For 13 crystals that contain nitrogen, the volume per atom and density were calculated with CHGNet 0.3.0+D3(BJ), using the chgnet package, and the results are collected in the following table. The column of mean atomic mass is obtained from the formula of each crystal rather than from the calculations.

| crystal | structure | mean atomic mass (u) | volume per atom (Å³) | density (g/cm³) |
|---|---|---|---|---|
| AlBN2 | Pmc2_1 | 16.5 | 8.0 | 3.42 |
| LiNO3 | R-3c | 13.8 | 9.7 | 2.37 |
| ScH4NF4 | I4/mcm | 13.9 | 10.1 | 2.28 |
| AlN | wurtzite | 20.5 | 10.4 | 3.27 |
| ZnSiN2 | R3m | 30.4 | 10.5 | 4.80 |
| Al2GaN3 | P3m1 | 27.6 | 10.8 | 4.25 |
| NbN | I4_1md | 53.5 | 10.9 | 8.17 |
| Sc2InN3 | P-3m1 | 41.1 | 11.6 | 5.90 |
| ScGaIn2N4 | Cmmm | 50.0 | 11.6 | 7.14 |
| Ge3N4 | P6_3/m | 39.1 | 12.5 | 5.20 |
| InN | wurtzite | 64.4 | 15.7 | 6.83 |
| Sn3N4 | P6_3/m | 58.9 | 17.0 | 5.76 |
| ZrIN | Pmmn | 77.4 | 24.1 | 5.34 |

Within this set, the largest volume per atom belongs to ZrIN (24.1 Å³), while the smallest volume per atom is found for AlBN2 (8.0 Å³). A larger volume per atom is, for the most part, accompanied by a higher mean atomic mass. One departure concerns Ge3N4 and NbN. With a volume per atom of 12.5 Å³, Ge3N4 exceeds NbN (10.9 Å³), while its mean atomic mass, at 39.1 u, is lower than that of NbN, at 53.5 u. Although the volume per atom of Al2GaN3 (10.8 Å³) is close to that of NbN (10.9 Å³), their mean atomic mass differs markedly: 27.6 u against 53.5 u.